### Table of density and mean nearest-neighbour distance for crystals that contain caesium

For 15 crystals that contain caesium, density and mean nearest-neighbour distance were calculated with PET-OMAD-S using UPET and are tabulated below. Unlike the other columns, the mean atomic mass is taken from the formula.

| crystal | density (g/cm³) | mean nearest-neighbour distance (Å) | mean atomic mass (u) |
|---|---|---|---|
| CsCdF3 (cubic perovskite) | 5.64 | 2.417 | 60.5 |
| CsSc2AsC (P4mm) | 3.62 | 2.550 | 62.0 |
| CsKLaAgCl6 (F-43m) | 3.32 | 2.894 | 63.1 |
| CsKS (half-Heusler) | 2.94 | 3.346 | 68.0 |
| Cs5KS6 (Amm2) | 3.40 | 2.740 | 74.7 |
| CsPbF3 (cubic perovskite) | 5.91 | 2.607 | 79.4 |
| Cs2Tl2BrCl5 (I4mm) | 4.48 | 2.872 | 93.2 |
| Cs2O (R-3m) | 4.67 | 2.805 | 93.9 |
| CsRbCd8As6 (P2/m) | 6.03 | 2.783 | 97.9 |
| Cs2CuBiBr6 (P4/mmm) | 5.01 | 2.874 | 101.8 |
| CsRbSnI4Br2 (I-4m2) | 4.66 | 3.032 | 111.6 |
| Cs3KI4 (Pm-3m) | 3.69 | 3.759 | 118.2 |
| Cs2SnI6 (Fm-3m) | 4.96 | 3.137 | 127.3 |
| CsRbPb2I6 (P4/mmm) | 4.77 | 3.375 | 139.4 |
| CsPbI3 (cubic perovskite) | 4.92 | 3.380 | 144.2 |

The largest mean nearest-neighbour distance belongs to Cs3KI4, at 3.759 Å. The smallest mean nearest-neighbour distance belongs to CsCdF3, at 2.417 Å. A larger mean nearest-neighbour distance tends to go with a higher mean atomic mass, with some exceptions. The trend does not hold for CsKS and CsRbCd8As6. CsKS has the larger mean nearest-neighbour distance, 3.346 Å against 2.783 Å, but its mean atomic mass is lower, 68.0 u against 97.9 u. Another exception: CsKLaAgCl6 exceeds CsPbF3 in mean nearest-neighbour distance (2.894 Å against 2.607 Å), while its mean atomic mass of 63.1 u is lower than the 79.4 u of CsPbF3.

These calculations do not show whether all of these crystals can be made. Some exist only on paper.